**Calculated minimum direct gap and minimum optical phonon frequency of crystals that contain lead**

The table below lists the minimum direct gap and minimum optical phonon frequency of 16 crystals that contain lead, as I calculated them with PBE in VASP 6.6.1.

```json
[
  {"crystal": "Cs2PbF6", "structure": "Fm-3m", "minimum direct gap (eV)": 3.7, "min. optical phonon at Γ (cm⁻¹)": -26.5},
  {"crystal": "Ti2SnPbO6", "structure": "P4/mmm", "minimum direct gap (eV)": 1.3, "min. optical phonon at Γ (cm⁻¹)": -190.0},
  {"crystal": "HgPbSeS", "structure": "Pmm2", "minimum direct gap (eV)": 0.9, "min. optical phonon at Γ (cm⁻¹)": 20.6},
  {"crystal": "K2Pb2SbP", "structure": "P3m1", "minimum direct gap (eV)": 0.3, "min. optical phonon at Γ (cm⁻¹)": 26.9},
  {"crystal": "Pb2TeS", "structure": "P-4m2", "minimum direct gap (eV)": 0.7, "min. optical phonon at Γ (cm⁻¹)": 15.8},
  {"crystal": "ZrHfPb2O6", "structure": "R3m", "minimum direct gap (eV)": 3.1, "min. optical phonon at Γ (cm⁻¹)": -63.9},
  {"crystal": "Cs2GePbBr6", "structure": "P4/mmm", "minimum direct gap (eV)": 1.1, "min. optical phonon at Γ (cm⁻¹)": -117.4},
  {"crystal": "Pb2SbCl", "structure": "P3m1", "minimum direct gap (eV)": 0.7, "min. optical phonon at Γ (cm⁻¹)": 38.2},
  {"crystal": "MgPb2SeS2", "structure": "P-3m1", "minimum direct gap (eV)": 0.9, "min. optical phonon at Γ (cm⁻¹)": 48.4},
  {"crystal": "Pb2TeS", "structure": "P4/mmm", "minimum direct gap (eV)": 0.1, "min. optical phonon at Γ (cm⁻¹)": -84.8},
  {"crystal": "V2Pb2O7", "structure": "Fd-3m", "minimum direct gap (eV)": 0.3, "min. optical phonon at Γ (cm⁻¹)": -336.9},
  {"crystal": "Pb2SbBr", "structure": "P3m1", "minimum direct gap (eV)": 0.7, "min. optical phonon at Γ (cm⁻¹)": 40.3},
  {"crystal": "YTaPb2O6", "structure": "Pmm2", "minimum direct gap (eV)": 2.6, "min. optical phonon at Γ (cm⁻¹)": -89.1},
  {"crystal": "BaSrSnPbO6", "structure": "I-4", "minimum direct gap (eV)": 0.5, "min. optical phonon at Γ (cm⁻¹)": -90.9},
  {"crystal": "Pb4Se3S", "structure": "Pm-3m", "minimum direct gap (eV)": 0.3, "min. optical phonon at Γ (cm⁻¹)": -52.4},
  {"crystal": "CaPbS2", "structure": "P4/mmm", "minimum direct gap (eV)": 0.8, "min. optical phonon at Γ (cm⁻¹)": 69.2}
]
```

I see no clear relation between the minimum direct gap and the minimum optical phonon frequency in this table. Of the crystals listed, Cs2PbF6 has the largest minimum direct gap (3.7 eV) and Pb2TeS (P4/mmm) the smallest minimum direct gap (0.1 eV).

A negative value among the phonon frequencies below marks an imaginary frequency, and a structure with such a mode is not stable in this form.